### Films with (110) faces that contain iridium compared by mean nearest-neighbour distance and work function

Each row is one of 14 films with (110) faces that contain iridium. The columns give mean nearest-neighbour distance and work function. Every value was calculated with PBEsol, using the unnamed plane-wave code.

| crystal | crystal structure | film | mean nearest-neighbour distance (Å) | work function (eV) |
|---|---|---|---|---|
| LaIrP(110) | I4_1md | 5.8 Å | 2.4989 | 3.289 |
| IrGeP(110) | Pmn2_1 | 10.1 Å | 2.3227 | 4.899 |
| Al2CoIr(110) | Heusler | 4.1 Å | 2.5143 | 4.909 |
| In2Ir(110) | antifluorite | 11.2 Å | 2.7013 | 4.417 |
| IrRuSi2(110) | P4/mmm | 14.8 Å | 2.4624 | 4.899 |
| Mn2IrGe(110) | F-43m | 4.1 Å | 2.5406 | 4.383 |
| Sc2PtIr(110) | P4/mmm | 6.8 Å | 2.7138 | 4.031 |
| InIrSn(110) | – | 9 Å, Sn at the surface | 2.6932 | 4.532 |
| IrSnSe(110) | P2_1/c | 8.6 Å | 2.4661 | 5.087 |
| Pd2Ir7Ru5Si14(110) | – | 15 Å, Pd at the surface | 2.4758 | 4.814 |
| MgInIr(110) | – | 9 Å, Mg at the surface | 2.6460 | 3.933 |
| AlCoNiIr(110) | – | 8 Å, Ni at the surface | 2.4359 | 5.148 |
| TiNbIrRu(110) | – | 9 Å, Ir at the surface | 2.6141 | 4.403 |
| Ga3Co2Ir(110) | P4/mmm | 4.1 Å | 2.4830 | 4.862 |

The trend is negative. A larger mean nearest-neighbour distance usually comes with a smaller work function. Compare In2Ir(110) with LaIrP(110). The mean nearest-neighbour distance of In2Ir(110) is larger, at 2.7013 Å against 2.4989 Å. The work function of In2Ir(110) is larger, at 4.417 eV against 3.289 eV. This breaks the trend. At the top of the mean nearest-neighbour distance range is Sc2PtIr(110), with 2.7138 Å. At the bottom is IrGeP(110), with 2.3227 Å. LaIrP(110) and Al2CoIr(110) have nearly the same mean nearest-neighbour distance: 2.4989 Å and 2.5143 Å. Their work functions differ clearly: 3.289 eV and 4.909 eV.